Below are calculated values of the maximum atomic orbital moment and maximum atomic spin moment for 7 point defects in crystals that contain magnesium. The method throughout was PBEsol+SOC, run in VASP. These runs used structures relaxed previously with r2SCAN.

| crystal | crystal structure | defect | max. orbital moment of an atom (μB) | max. spin moment of an atom (μB) |
|---|---|---|---|---|
| MgSe | zinc blende | Ni-doped, cell of 54 atoms | 0.179 | 1.2 |
| Mg6NiO8 | Fm-3m | O vacancy (6-fold site), cell of 59 atoms | 0.024 | 0.4 |
| MgNiO3 | R-3 | Ni vacancy, cell of 39 atoms | 0.009 | 0.5 |
| MgCN2 | P6_3/mmc | Au-doped, cell of 72 atoms | 0.148 | 0.4 |
| Ba3MgTaNbO9 | P3m1 | Ba vacancy (site 1 of 3), cell of 29 atoms | 0.004 | 0.3 |
| Mg3N2 | P6_3/mmc | C-doped, cell of 70 atoms | 0.003 | 0.3 |
| Mg14Ge5O24 | Pbam | Mg vacancy (site 6 of 6), cell of 85 atoms | 0.005 | 0.4 |

The largest maximum atomic orbital moment in the table belongs to Ni-doped MgSe (0.179 μB), and the smallest to C-doped Mg3N2 (0.003 μB). On the whole, crystals with a larger maximum atomic orbital moment also have a larger maximum atomic spin moment. The tendency is not without exceptions. Compare Au-doped MgCN2 and the Ni vacancy in MgNiO3. Although Au-doped MgCN2 has the larger maximum atomic orbital moment (0.148 μB, with 0.009 μB for the Ni vacancy in MgNiO3), its maximum atomic spin moment is smaller, at 0.4 μB against 0.5 μB.